For 6 crystals that contain tellurium, the volume per atom and density given below were obtained from RPBE calculations performed in ABINIT. The mean atomic mass is not a result of the calculations but follows directly from the chemical formula.

| crystal | structure | volume per atom (Å³) | mean atomic mass (u) | density (g/cm³) |
|---|---|---|---|---|
| BaTe | rock salt | 46.303 | 132 | 4.75 |
| YbTe | rock salt | 32.666 | 150 | 7.64 |
| Zn3CdTe2Se2 | P-4m2 | 29.105 | 90 | 5.15 |
| Zn3CdTe2S2 | P-4m2 | 27.011 | 78 | 4.82 |
| RhTe2 | CdI2 type | 26.183 | 119 | 7.57 |
| Li2Te | antifluorite | 23.981 | 47 | 3.27 |

The volume per atom ranges from 23.981 Å³ for Li2Te to 46.303 Å³ for BaTe. A higher mean atomic mass generally goes with a larger volume per atom in this set. The tendency does not hold for YbTe relative to BaTe: with 150 u against 132 u, YbTe has the higher mean atomic mass, but its volume per atom of 32.666 Å³ is smaller than that of BaTe, 46.303 Å³.

Volumes from RPBE are typically somewhat larger than measured ones, so the densities are slightly too low.